# Distance to the site's neighbours and change in volume per atom of point defects in crystals that contain oxygen from calculation

Calculations with LDA in CP2K 2026.2 supply the distance to the site's neighbours and change in volume per atom of the 12 point defects in crystals that contain oxygen gathered in the following table.

| crystal | crystal structure | defect | mean distance to neighbours (Å) | change in volume (%) |
|---|---|---|---|---|
| In2CdO4 | spinel | 25% Mg | 2.1069 | -3.634 |
| CdO | zinc blende | Al-doped, cell of 32 atoms | 1.7834 | -3.022 |
| ZnSn3O4 | I4mm | 8.33% Sb | 2.1263 | -1.005 |
| MgZn2O3 | P3m1 | 16.7% N | 1.9848 | 0.201 |
| Mg2ZnO3 | P3m1 | 25% Al | 1.9017 | 0.498 |
| CuSn3O4 | P4mm | 8.33% Al | 1.8236 | 1.055 |
| GeO2 | P4_2/mnm | Sn-doped, cell of 48 atoms | 1.9910 | 1.770 |
| Y4AsClO4 | P2/m | 25% N | 2.2067 | 2.644 |
| ZnO | zinc blende | 6.25% Pb | 2.2793 | 3.473 |
| Mg2ZnCdO4 | Pm | 12.5% Bi | 2.2665 | 4.137 |
| MgZn5O6 | R3 | 8.33% Cl | 2.4196 | 5.896 |
| YScO3 | R3c | 8.33% Cl | 2.6380 | 6.500 |

Between In2CdO4 with 25% Mg and YScO3 with 8.33% Cl lies the full spread in change in volume per atom, from -3.634 % to 6.500 %. A larger distance to the site's neighbours is, for the most part, accompanied by a larger change in volume per atom.

Against this tendency, In2CdO4 with 25% Mg has a larger distance to the site's neighbours than CuSn3O4 with 8.33% Al (2.1069 Å against 1.8236 Å) but a smaller change in volume per atom (-3.634 % against 1.055 %). Another counterexample involves ZnSn3O4 with 8.33% Sb and Mg2ZnO3 with 25% Al. The distance to the site's neighbours of ZnSn3O4 with 8.33% Sb is larger, at 2.1263 Å against 1.9017 Å for Mg2ZnO3 with 25% Al, whereas its change in volume per atom, -1.005 %, is smaller than that of Mg2ZnO3 with 25% Al, 0.498 %. The 3 crystals that contain cadmium have a mean change in volume per atom of -0.840 %, the others one of 2.337 %.